Density and mean nearest-neighbour distance for a set of crystals of space group R3m that contain oxygen

For 10 crystals of space group R3m that contain oxygen, the density and mean nearest-neighbour distance were calculated with MACE-MPA-0+D3(BJ) using MACE, and the results are collected in the following table. The mean atomic mass follows from the chemical formula alone and is not a result of the calculations.

| crystal | density (g/cm³) | mean nearest-neighbour distance (Å) | mean atomic mass (u) |
|---|---|---|---|
| HfSi3O8 | 2.719 | 1.6408 | 32.6 |
| Al2O3 | 3.706 | 1.8715 | 20.4 |
| Rb2CdSeSO6 | 4.344 | 1.9520 | 44.6 |
| MgAl3GaCdO8 | 4.764 | 1.9500 | 29.7 |
| Zn4Se3O | 5.361 | 2.2758 | 64.3 |
| BaSrTi2O6 | 5.498 | 2.0622 | 41.7 |
| BaSrZr2O6 | 5.616 | 2.2357 | 50.3 |
| RbLiTaNbO6 | 5.844 | 2.0255 | 46.2 |
| ZnAlTlO4 | 7.112 | 1.9662 | 51.5 |
| BaSrHf2O6 | 7.866 | 2.2476 | 67.8 |

Among these crystals, the largest mean nearest-neighbour distance belongs to Zn4Se3O (2.2758 Å) and the smallest mean nearest-neighbour distance to HfSi3O8 (1.6408 Å). On the whole, a larger mean nearest-neighbour distance goes with a higher mean atomic mass in this table. For BaSrTi2O6 and ZnAlTlO4 the tendency does not hold. With 2.0622 Å, the mean nearest-neighbour distance of BaSrTi2O6 is larger than the 1.9662 Å of ZnAlTlO4, yet its mean atomic mass, 41.7 u, is lower than 51.5 u.